# Results for crystals that contain nickel: mean nearest-neighbour distance, elastic constant C33 and Grüneisen parameter

We calculated the mean nearest-neighbour distance, elastic constant C33 and Grüneisen parameter of 8 crystals that contain nickel with PET-OMAD-S, running UPET, and the values are set out in the table below.

```
crystal   structure  mean nearest-neighbour distance (Å)  C33 (GPa)  Grüneisen parameter at 300 K
NiS             R3m                                 2.21        217                          1.58
NiIrRu2       P-6m2                                 2.57        522                          2.08
Ni4W           I4/m                                 2.51        323                          1.99
NiCu3         P-6m2                                 2.49        302                          2.01
Ga3Ni2        P-3m1                                 2.41        269                          2.00
Ni3Pb2S2       R-3m                                 2.34        102                          1.64
NiCuSb2       P-3m1                                 2.57        153                          1.91
YNi2B2C      I4/mmm                                 1.85        279                          1.23
```

As a tendency, the mean nearest-neighbour distance increased along with the Grüneisen parameter across the table. One exception was NiCu3: its Grüneisen parameter was larger than that of NiCuSb2 (2.01 against 1.91), yet its mean nearest-neighbour distance, 2.49 Å, was smaller than the 2.57 Å of NiCuSb2. The largest Grüneisen parameter in the table was that of NiIrRu2, 2.08, and the smallest was that of YNi2B2C, 1.23.